# Calculated band gap and density for crystals of four elements

For 12 crystals of four elements I have put together the band gap and density below. None of these numbers are measured. They come from r2SCAN calculations run in VASP.

| crystal | structure | band gap (eV) | density (g/cm³) |
|---|---|---|---|
| NbSiGeO6 | P2 | 0.0 | 3.12 |
| KGaSO | Pmm2 | 0.2 | 3.18 |
| Mg2ZnCdS4 | C2/m | 1.8 | 4.10 |
| AlGa2SbN2 | P3m1 | 0.0 | 5.34 |
| Zn2Sn2Sb3P | C2 | 0.2 | 5.46 |
| TiWSi2C4 | P3m1 | 0.0 | 5.96 |
| Zr2HfTiSi4 | Pm | 0.0 | 6.45 |
| HfPtSn2Se8 | C2/m | 0.4 | 6.60 |
| ZrHfV2O8 | P422 | 0.2 | 6.69 |
| Na3Ga2Tl3N6 | P-6 | 0.0 | 6.87 |
| Ba2TaBiO6 | Pmm2 | 2.2 | 7.15 |
| TiPtRuW | P4mm | 0.0 | 14.30 |

Knowing the density of a crystal here tells you little about its band gap. The density ranges from 3.12 g/cm³ for NbSiGeO6 up to 14.30 g/cm³ for TiPtRuW. Among the 3 crystals that contain titanium, the density averages 8.90 g/cm³, while the other crystals average 5.39 g/cm³.

These calculations say nothing about whether every one of these crystals can be synthesised, and some exist only on paper.